This table contains 8 point defects in crystals that contain nitrogen with their distance to the site's neighbours and change in volume per atom, calculated with PET-OMat-S in UPET.

| crystal | crystal structure | defect | mean distance to neighbours (Å) | change in volume (%) |
|---|---|---|---|---|
| Ga6PN5 | Cm | 10% C | 1.95 | 0.4 |
| TiNb2N3 | Cmcm | 12.5% Hf | 2.22 | 0.6 |
| YScN2 | P3m1 | Ca-doped, cell of 36 atoms | 2.45 | 1.6 |
| Hf3N4 | I-43d | 16.7% Mn | 2.31 | 1.6 |
| AlGa2N3 | P3m1 | As-doped, cell of 36 atoms | 2.31 | 4.7 |
| ZrTa2Nb3N6 | Amm2 | 8.33% O | 2.29 | 0.4 |
| Ca2AuN | Cmcm | 12.5% Bi | 3.36 | 1.9 |
| YGa4InN6 | Cm | 16.7% C | 2.19 | 1.3 |

Crystals with a larger distance to the site's neighbours tend to have a larger change in volume per atom. The tendency does not hold for ZrTa2Nb3N6 with 8.33% O compared with YGa4InN6 with 16.7% C. Although ZrTa2Nb3N6 with 8.33% O has the larger distance to the site's neighbours (2.29 Å, against 2.19 Å for YGa4InN6 with 16.7% C), its change in volume per atom of 0.4 % is smaller than the 1.3 % of YGa4InN6 with 16.7% C. Distance to the site's neighbours is almost equal for As-doped AlGa2N3 (2.31 Å) and ZrTa2Nb3N6 with 8.33% O (2.29 Å), whereas change in volume per atom is 4.7 % and 0.4 % respectively.